Density of states near the Fermi level and formation energy for crystals of space group Pmmm that contain molybdenum

We calculated the density of states near the Fermi level and formation energy of 12 crystals of space group Pmmm that contain molybdenum with PBEsol, using GPAW. The values are collected below. Unlike the other columns, the mean atomic mass needs no calculation and follows from the formula.

| crystal | DOS within 0.2 eV of the Fermi level (states/eV per atom) | formation energy (eV/atom) | mean atomic mass (u) |
|---|---|---|---|
| TiCoRuMo | 1.24 | -0.12 | 76.0 |
| CoNiIrMo | 1.12 | -0.09 | 101.4 |
| TaCo2Mo | 0.90 | -0.07 | 98.7 |
| CoRuWMo | 0.84 | 0.03 | 109.9 |
| TaNbMo2 | 0.65 | -0.09 | 116.4 |
| Al5Mo3 | 0.62 | -0.12 | 52.8 |
| TaNbMo2Si4 | 0.60 | -0.22 | 72.3 |
| TiNbMo2N4 | 0.59 | -0.92 | 48.6 |
| ZrTi2MoSi4 | 0.56 | -0.48 | 49.4 |
| VMoB4 | 0.43 | -0.56 | 31.7 |
| NbMoB4 | 0.41 | -0.58 | 38.7 |
| TaMoB4 | 0.39 | -0.53 | 53.4 |

At the two ends of the density of states near the Fermi level range are TiCoRuMo, with 1.24 states/eV per atom, and TaMoB4, with 0.39 states/eV per atom. There is a general tendency for the formation energy to be higher in crystals where the density of states near the Fermi level is higher.

TiCoRuMo goes against this tendency. Its density of states near the Fermi level is higher than that of CoRuWMo (1.24 states/eV per atom against 0.84 states/eV per atom), yet its formation energy is lower (-0.12 eV/atom against 0.03 eV/atom). Averaged over the 4 crystals that contain cobalt, the density of states near the Fermi level is 1.02 states/eV per atom. For the rest it is 0.53 states/eV per atom. Similar densities of states near the Fermi level do not imply similar formation energies: TaNbMo2Si4 and TiNbMo2N4 have densities of states near the Fermi level of 0.60 states/eV per atom and 0.59 states/eV per atom but formation energies of -0.22 eV/atom and -0.92 eV/atom. Down the group, the density of states near the Fermi level drops steadily (VMoB4 0.43 states/eV per atom, NbMoB4 0.41 states/eV per atom, TaMoB4 0.39 states/eV per atom).